**Table of band gap and energy above the bulk for sheets that contain tungsten**

Below are 8 sheets that contain tungsten. We calculated their band gap and energy above the bulk with PBE+D3(BJ), using GPAW.

```
crystal             form  band gap (eV)  energy above the bulk (J/m²)
W2Mo2TeSe7  single layer           1.46                         0.562
W2Mo2SeS7       2 layers           1.12                         0.563
W2Mo2Se3S5      2 layers           1.14                         0.572
W4SeS7          2 layers           1.32                         0.574
TaWMoS6     single layer           0.00                         0.588
VWS4        single layer           0.00                         0.594
W4As3Te2I3      2 layers           0.00                         0.605
WPBr            3 layers           0.00                         1.207
```

Compare the energy above the bulk and band gap columns. Mostly, where the energy above the bulk is higher, the band gap is smaller. Compare W4SeS7 (energy above the bulk 0.574 J/m², band gap 1.32 eV) with W2Mo2SeS7 (energy above the bulk 0.563 J/m², band gap 1.12 eV). W4SeS7 has the higher energy above the bulk, yet the larger band gap.